For 12 films that contain antimony, this entry gives surface energy and mean nearest-neighbour distance as obtained from SevenNet-0+D3(BJ) calculations in SevenNet.

```
crystal             crystal structure    film  surface energy (J/m²)  mean nearest-neighbour distance (Å)
Ga2In3Sb5(100)                     C2  15.1 Å                   0.61                                2.760
GaAlSb2(11-20)                   P3m1   6.5 Å                   0.55                                2.650
GaIn4Sb3As2(010)                   Cm   4.4 Å                   0.47                                2.646
Al2GaSb3(010)                    Imm2   6.5 Å                   0.66                                2.639
GaSb(110)                 zinc blende   6.4 Å                   0.58                                2.634
AlGa2Sb3(11-20)                  P3m1   4.3 Å                   0.52                                2.632
AlIn2SbAs2(010)                  Imm2   6.5 Å                   0.63                                2.587
Ca4SbAsO(100)                    I4mm  11.4 Å                   0.90                                2.582
ScNiSb(110)              half-Heusler  10.7 Å                   1.54                                2.554
AlGa3Sb2As2(11-20)               P3m1   6.3 Å                   0.61                                2.499
Al4GaSb2P3(11-20)                 R3m   8.1 Å                   0.74                                2.423
B2SbAs(11-20)                    P3m1   7.1 Å                   1.16                                2.092
```

Ga2In3Sb5(100) shows the largest mean nearest-neighbour distance in the table (2.760 Å), while B2SbAs(11-20) shows the smallest (2.092 Å). A higher surface energy goes, on the whole, with a smaller mean nearest-neighbour distance. Against the trend, Ga2In3Sb5(100) combines a higher surface energy than AlGa2Sb3(11-20) (0.61 J/m² versus 0.52 J/m²) with a larger mean nearest-neighbour distance (2.760 Å versus 2.632 Å).